Surface energy, minimum direct gap and electron affinity in a set of films with (010) faces

For this part of the report we calculated the surface energy, minimum direct gap and electron affinity of 10 films with (010) faces using PBEsol in GPAW 26.7.0, and the results are collected in the table.

```json
[
  {"crystal": "Li2AgCl3(010)", "crystal structure": "Immm", "film": "10.5 Å", "surface energy (J/m²)": 0.16, "minimum direct gap (eV)": 3.0, "electron affinity (eV)": 2.843},
  {"crystal": "NaAgH2F4(010)", "crystal structure": "C2/m", "film": "3.5 Å", "surface energy (J/m²)": 0.18, "minimum direct gap (eV)": 3.2, "electron affinity (eV)": 2.973},
  {"crystal": "Li2Ga2Se3S(010)", "crystal structure": "Cm", "film": "7.9 Å", "surface energy (J/m²)": 0.22, "minimum direct gap (eV)": 1.4, "electron affinity (eV)": 4.276},
  {"crystal": "Ag2GeTeS2(010)", "crystal structure": "Imm2", "film": "5.9 Å", "surface energy (J/m²)": 0.28, "minimum direct gap (eV)": 0.4, "electron affinity (eV)": 4.646},
  {"crystal": "AgBiO2(010)", "crystal structure": "C2/m", "film": "8.8 Å", "surface energy (J/m²)": 0.35, "minimum direct gap (eV)": 1.2, "electron affinity (eV)": 3.462},
  {"crystal": "Au2S3(010)", "crystal structure": "Fdd2", "film": "7.1 Å", "surface energy (J/m²)": 0.51, "minimum direct gap (eV)": 0.5, "electron affinity (eV)": 4.864},
  {"crystal": "HfTiO4(010)", "crystal structure": "P2_1/m", "film": "7.7 Å", "surface energy (J/m²)": 0.56, "minimum direct gap (eV)": 3.9, "electron affinity (eV)": 3.606},
  {"crystal": "Ga5AsP4(010)", "crystal structure": "Cm", "film": "3.9 Å", "surface energy (J/m²)": 0.71, "minimum direct gap (eV)": 2.0, "electron affinity (eV)": 3.655},
  {"crystal": "SiC(010)", "crystal structure": "Cm", "film": "5.9 Å", "surface energy (J/m²)": 0.98, "minimum direct gap (eV)": 0.3, "electron affinity (eV)": 4.634},
  {"crystal": "MgSiN2(010)", "crystal structure": "Pna2_1", "film": "9.7 Å", "surface energy (J/m²)": 2.11, "minimum direct gap (eV)": 3.2, "electron affinity (eV)": 2.580}
]
```

Of all the crystals in the table, Au2S3(010) has the largest electron affinity (4.864 eV) and MgSiN2(010) the smallest (2.580 eV). Crystals with a larger minimum direct gap mostly have a smaller electron affinity. This does not hold for HfTiO4(010) and Li2AgCl3(010), though: the minimum direct gap of HfTiO4(010) is larger (3.9 eV compared with 3.0 eV), yet its electron affinity is larger than that of Li2AgCl3(010) (3.606 eV compared with 2.843 eV). The 3 crystals that contain sulfur have a mean electron affinity of 4.595 eV, compared with 3.393 eV for the others.